### Results for crystals of space group Fm-3m: density and volume per atom

Calculations with r2SCAN in VASP 6.6.1 were carried out for 19 crystals of space group Fm-3m, and the resulting density and volume per atom are collected below.

| crystal | density (g/cm³) | volume per atom (Å³) |
|---|---|---|
| FeSi3 | 4.884 | 11.91 |
| RbKW2O6 | 7.886 | 12.39 |
| Cu3Pt | 12.706 | 12.60 |
| Sr2VInO6 | 5.726 | 12.67 |
| Cu3Sn | 9.105 | 14.10 |
| Ba2InBiO6 | 7.575 | 15.22 |
| Ba2LaSbO6 | 6.452 | 16.25 |
| Ba2LaNbO6 | 6.068 | 16.49 |
| Rb2VF6 | 3.643 | 17.01 |
| Si3Sn | 4.702 | 17.92 |
| Cs2KCrF6 | 4.306 | 18.16 |
| Ag3Pb | 10.943 | 20.14 |
| CaMg3 | 1.812 | 25.88 |
| Cs2AgAsBr6 | 4.678 | 32.94 |
| Ba3WSe6 | 5.388 | 32.97 |
| Rb2AgBiBr6 | 4.478 | 35.87 |
| Cs3ScBr6 | 3.519 | 43.56 |
| K3LaI6 | 3.138 | 53.85 |
| Ba3Ca | 3.189 | 58.85 |

Crystals with a larger volume per atom tend to have a lower density, though not without exceptions. The tendency does not hold for Ag3Pb compared with FeSi3. With volume per atom values of 20.14 Å³ and 11.91 Å³, their densities are 10.943 g/cm³ and 4.884 g/cm³, so the density of Ag3Pb is higher.

Although more volume per atom is taken up in Ag3Pb, its density is higher than that of FeSi3. The mean atomic mass is larger (132.70 u against 35.02 u), and since density is mass over volume per atom, this accounts for the difference. Values of the density range from 1.812 g/cm³ for CaMg3 to 12.706 g/cm³ for Cu3Pt.